This table collects calculated values for 12 crystals of space group Pc. The properties shown are minimum optical phonon frequency, density and volume per atom, and every value comes from PBEsol calculations in the unnamed plane-wave code.

| crystal | min. optical phonon at Γ (cm⁻¹) | density (g/cm³) | volume per atom (Å³) |
|---|---|---|---|
| Mg2SiGeN4 | 168 | 3.80 | 11.210 |
| TiVO4 | 134 | 4.49 | 10.040 |
| PdPtCl4 | 38 | 5.08 | 24.151 |
| ZrTiO4 | 134 | 5.19 | 10.829 |
| ZrVO4 | 130 | 5.43 | 10.512 |
| PdPtBr4 | 32 | 6.40 | 26.858 |
| ZrSnO4 | 127 | 6.45 | 11.751 |
| PdPtI4 | 32 | 7.14 | 31.345 |
| HfTiO4 | 127 | 7.49 | 10.728 |
| La2ZnPd2Sn | 38 | 8.19 | 22.803 |
| ZrWO4 | 126 | 8.62 | 10.889 |
| TaNbP2 | 137 | 8.99 | 15.502 |

Comparing any two crystals in the table, the one with the higher minimum optical phonon frequency will usually have the smaller volume per atom. This is a general pattern rather than a rule without exceptions. One exception is given by TaNbP2 and HfTiO4, with values of minimum optical phonon frequency of 137 cm⁻¹ and 127 cm⁻¹ and values of volume per atom of 15.502 Å³ and 10.728 Å³. Here the crystal with the higher minimum optical phonon frequency, TaNbP2, has the larger volume per atom.

It helps to compare groups. Among the 4 crystals that contain palladium, the volume per atom averages 26.289 Å³, whereas the remaining crystals average 11.433 Å³. The volume per atom spans a range from 10.040 Å³ for TiVO4 up to 31.345 Å³ for PdPtI4. These are the smallest and largest values in the table. A simple series shows a clear trend. In PdPtCl4 24.151 Å³, PdPtBr4 26.858 Å³, PdPtI4 31.345 Å³, one element is replaced by the next one down its group, and each replacement raises the volume per atom.